Computed Debye temperature and lattice parameter a for a set of crystals of the CsCl type that contain ruthenium

The following table collects Debye temperature and lattice parameter a for 11 crystals of the CsCl type that contain ruthenium. These are calculated values, obtained with PBEsol using VASP.

```
crystal	elastic Debye temperature (K)	a (Å)
ScRu	366	3.168
HfRu	356	3.203
ZrRu	390	3.232
RuSi	537	2.911
TiRu	499	3.044
AlRu	532	2.976
RuGe	392	2.999
GaRu	437	2.991
InRu	355	3.188
FeRu	457	2.914
LuRu	274	3.290
```

The lattice parameter a of LuRu, 3.290 Å, is the largest in the table, while that of RuSi, 2.911 Å, is the smallest. If we compare the lattice parameter a with the Debye temperature, we see a general tendency for a larger lattice parameter a to come with a lower Debye temperature. The tendency is not without exceptions. Compare ZrRu with InRu: the lattice parameter a of ZrRu, 3.232 Å, is larger than the 3.188 Å of InRu, and yet the Debye temperature of ZrRu, 390 K, is higher than that of InRu, 355 K. The tendency does not hold for TiRu and GaRu either. Of the two, TiRu has the larger lattice parameter a, 3.044 Å against 2.991 Å for GaRu, while its Debye temperature, 499 K, is higher than the 437 K found for GaRu. A clear trend appears in AlRu 2.976 Å, GaRu 2.991 Å, InRu 3.188 Å, where only one element changes down a group: the lattice parameter a increases from each crystal to the next.